A table of change in volume per atom and distance to the site's neighbours for point defects in crystals that contain hafnium

All values in the table are calculated results: the change in volume per atom and distance to the site's neighbours of 7 point defects in crystals that contain hafnium, obtained with HSE06 in the unnamed plane-wave code.

| crystal | crystal structure | defect | change in volume (%) | mean distance to neighbours (Å) |
|---|---|---|---|---|
| ZrHfV4 | F-43m | Na-doped, cell of 24 atoms | 3.850 | 3.232 |
| HfFe2 | cubic Laves | 25% Ta | -1.442 | 2.975 |
| HfCu2P2 | P-3m1 | Ta-doped, cell of 30 atoms | -1.056 | 2.604 |
| Hf2TiN3 | P2_1/m | 25% Zr | 0.345 | 2.264 |
| HfO2 | P2_1/c | Ce-doped, cell of 24 atoms | 2.934 | 2.258 |
| ZrHfN2 | P-6m2 | Mo-doped, cell of 36 atoms | -1.055 | 2.240 |
| HfSiC2 | P-4m2 | B-doped, cell of 32 atoms | 0.916 | 2.160 |

The largest distance to the site's neighbours we found belongs to Na-doped ZrHfV4, at 3.232 Å. The smallest belongs to B-doped HfSiC2, at 2.160 Å. We looked for a link between the distance to the site's neighbours and the change in volume per atom, but in this table there is no clear one. Hf2TiN3 with 25% Zr (2.264 Å) and Ce-doped HfO2 (2.258 Å) hardly differ in distance to the site's neighbours. Their changes in volume per atom, however, are 0.345 % and 2.934 %.